### Results for oxygen vacancies in crystals that contain oxygen: gap between filled and empty levels, outward shift of the neighbours, defect formation energy and maximum shift of a host atom

Each of the 8 oxygen vacancies in crystals that contain oxygen in the table was calculated with PBEsol in VASP, and the columns give the resulting gap between filled and empty levels, outward shift of the neighbours, defect formation energy and maximum shift of a host atom.

| crystal | crystal structure | defect | gap between filled and empty levels (eV) | mean outward shift of neighbours (Å) | defect formation energy (eV) | max. shift of a host atom (Å) |
|---|---|---|---|---|---|---|
| Li3CrO4 | Pmn2_1 | O vacancy (site 3 of 3), cell of 31 atoms | 0.000 | 0.3 | 4.682 | 0.617 |
| MgZnCdO3 | Cmc2_1 | O vacancy (next to 1 Cd, 1 Mg and 2 Zn), cell of 23 atoms | 1.048 | 0.0 | 3.793 | 0.729 |
| LaYTa2O8 | C2 | O vacancy (site 1 of 4), cell of 23 atoms | 1.252 | 0.0 | 6.057 | 0.168 |
| TiGeO4 | I4_1/a | O vacancy, cell of 23 atoms | 1.474 | −0.1 | 3.478 | 0.373 |
| AlInO3 | R3c | O vacancy, cell of 39 atoms | 1.626 | 0.0 | 4.843 | 0.405 |
| SiGe2SnO8 | P2 | O vacancy (site 3 of 4), cell of 23 atoms | 1.820 | −0.1 | 3.608 | 0.456 |
| Mg2ZnO3 | I4/mmm | O vacancy (next to 5 Mg and 1 Zn), +0.75% biaxial strain in the (001) plane, cell of 29 atoms | 2.160 | 0.0 | 6.008 | 0.433 |
| SiO2 | P1 | O vacancy (site 5 of 8), cell of 23 atoms | 4.792 | −0.3 | 1.422 | 0.312 |

In this table, defect formation energy and outward shift of the neighbours tend to rise together. The O vacancy in LaYTa2O8 has a higher defect formation energy than the O vacancy in Li3CrO4 (6.057 eV against 4.682 eV), yet its outward shift of the neighbours is smaller: 0.0 Å against 0.3 Å. The defect formation energy ranges from 1.422 eV for the O vacancy in SiO2 to 6.057 eV for the O vacancy in LaYTa2O8.